Crystals that contain aluminium: mean nearest-neighbour distance, formation energy, maximum zone-centre phonon frequency without LO shift and minimum optical phonon frequency

The following table contains calculated mean nearest-neighbour distance, formation energy, maximum zone-centre phonon frequency without LO shift and minimum optical phonon frequency for 11 crystals that contain aluminium. The calculations used SevenNet-0 as implemented in SevenNet.

| crystal | mean nearest-neighbour distance (Å) | formation energy (eV/atom) | max. phonon at Γ, no LO shift (cm⁻¹) | min. optical phonon at Γ (cm⁻¹) |
|---|---|---|---|---|
| Al2Co2NiAg (P-4m2) | 2.4509 | 0.1843 | 516 | -98.8 |
| Al6Cu4IrRu (P2/m) | 2.4863 | -0.3595 | 434 | -71.8 |
| Al2GaBAs3N (Amm2) | 2.0217 | -0.2921 | 607 | 84.2 |
| Al2CoRu (Heusler) | 2.5437 | -0.6609 | 309 | 97.1 |
| CaZrAl2Se6 (I-42m) | 2.6029 | -0.9049 | 323 | -124.5 |
| Al3W (I4/mmm) | 2.6923 | -0.2234 | 249 | 99.5 |
| LaDyAl2O6 (R32) | 2.0023 | -3.3325 | 731 | -95.8 |
| ScAlAg2O4 (P-3m1) | 2.0581 | -2.0979 | 678 | 42.4 |
| TaAl3 (I4/mmm) | 2.7229 | -0.3204 | 310 | 122.2 |
| YAlGaN3 (P2_1) | 1.9711 | -1.1367 | 688 | 127.2 |
| Al2Se2S (Cm) | 2.3425 | -0.9231 | 390 | 47.4 |

The maximum zone-centre phonon frequency without LO shift ranges from 249 cm⁻¹ for Al3W to 731 cm⁻¹ for LaDyAl2O6. A larger mean nearest-neighbour distance tends to accompany a lower maximum zone-centre phonon frequency without LO shift, though not in every case. Contrary to this tendency, the maximum zone-centre phonon frequency without LO shift of Al2Co2NiAg (516 cm⁻¹) is higher than that of Al2Se2S (390 cm⁻¹), even though the mean nearest-neighbour distance of Al2Co2NiAg (2.4509 Å) is larger than that of Al2Se2S (2.3425 Å).

Imaginary phonon frequencies are listed in the table as negative numbers. Their presence shows that the structure, as given, is not stable.